### Crystals that contain lead: calculated density of states near the Fermi level and volume per atom

We calculated the density of states near the Fermi level and volume per atom of 17 crystals that contain lead with r2SCAN, using VASP, and the results are collected in the following table.

```
crystal	DOS within 0.2 eV of the Fermi level (states/eV per atom)	volume per atom (Å³)
Ta4SnPbC4 (P3m1)	0.184	16.71
MgPbF6 (P4/mmm)	0.306	17.68
Hf3PbB (Pm-3m)	0.512	19.42
PtSiPb (half-Heusler)	0.375	21.15
PtSnPbC (P3m1)	0.420	21.27
Cd7Pb (P4/mmm)	0.365	23.19
PdPb2 (I4/mcm)	0.485	23.70
ZnCu2PbSe4 (I-4)	0.265	23.94
CdPbSeS (P4/mmm)	0.110	24.86
Zn2Pb2As3P (C2)	0.021	25.92
ZnPb2TeSe2 (I4/mmm)	0.086	27.64
InAgPb2 (P-6m2)	0.416	28.19
HgPb2 (I4/mcm)	0.452	29.19
TlPb2 (P6/mmm)	0.486	31.11
ThPb2 (P4/nmm)	0.607	31.26
GePb (P-3m1)	0.127	31.87
SiSn3Pb2 (Cm)	0.125	34.35
```

Among the crystals considered, ThPb2 has the highest density of states near the Fermi level (0.607 states/eV per atom) and Zn2Pb2As3P the lowest (0.021 states/eV per atom). In the present data, the density of states near the Fermi level gives no reliable indication of the volume per atom. Despite a similar density of states near the Fermi level, 0.485 states/eV per atom for PdPb2 and 0.486 states/eV per atom for TlPb2, the two crystals differ considerably in volume per atom: 23.70 Å³ and 31.11 Å³.